Computed minimum optical phonon frequency, mean nearest-neighbour distance and electronic permittivity of crystals of space group P4mm

LDA calculations in VASP 6.6.1 gave the minimum optical phonon frequency, mean nearest-neighbour distance and electronic permittivity listed here for 7 crystals of space group P4mm. The mean atomic mass needed no calculation beyond the formula.

```
crystal	min. optical phonon at Γ (cm⁻¹)	mean atomic mass (u)	mean nearest-neighbour distance (Å)	electronic relative permittivity
SnPbO3	-63.57	75	2.12	5.8
ZrTiPb2O6	-30.40	65	2.06	6.8
MgTiO3	75.50	24	1.87	4.4
HfTiPb2O6	-50.30	74	2.03	6.8
PbZrO3	-59.30	69	2.12	6.2
SrTiO3	53.54	37	2.07	6.4
CaTiO3	129.87	27	1.96	5.7
```

The minimum optical phonon frequency ranged from −63.57 cm⁻¹ for SnPbO3 to 129.87 cm⁻¹ for CaTiO3. On the whole, a higher mean atomic mass went with a lower minimum optical phonon frequency in this table. HfTiPb2O6 and PbZrO3 did not fit the tendency. HfTiPb2O6 had the higher mean atomic mass, 74 u against 69 u, and still the higher minimum optical phonon frequency, −50.30 cm⁻¹ against −59.30 cm⁻¹. The 4 crystals that contain lead had a mean minimum optical phonon frequency of −50.89 cm⁻¹, the others one of 86.30 cm⁻¹. Imaginary phonon frequencies were listed in the table as negative numbers. Any such entry meant that the structure was not stable as it stood.